How point defects in crystals that contain oxygen compare in distance to the site's neighbours and change in volume per atom

The table below lists the distance to the site's neighbours and change in volume per atom of 8 point defects in crystals that contain oxygen, all calculated with N12 in VASP.

\begin{tabular}{lrrrr}
\hline
crystal & crystal structure & defect & mean distance to neighbours (Å) & change in volume (\%) \\
\hline
CoPdO2 & R-3m & 14.3\% Fe & 1.87 & -0.7 \\
BaNiO3 & P6\_3mc & Co-doped, cell of 30 atoms & 1.87 & -0.2 \\
Ba2NbFeO6 & Fm-3m & Ta-doped, cell of 40 atoms & 1.98 & 0.0 \\
In2O3 & R-3c & 3.57\% Au & 2.22 & 0.2 \\
WO3 & P6/mmm & 11.1\% Ti & 1.92 & 0.5 \\
PbO2 & rutile & 6.25\% C & 2.27 & 2.3 \\
ZrSiO4 & I4\_1/amd & Bi-doped, cell of 48 atoms & 2.03 & 3.8 \\
BaSrCa2Sb2O & I4mm & As-doped, cell of 35 atoms & 2.73 & 3.9 \\
\hline
\end{tabular}

A larger distance to the site's neighbours generally goes with a larger change in volume per atom here, although individual crystals may not follow it. The rule does not hold for every pair. Ta-doped Ba2NbFeO6 has a larger distance to the site's neighbours than WO3 with 11.1% Ti (1.98 Å against 1.92 Å), yet a smaller change in volume per atom (0.0 % against 0.5 %).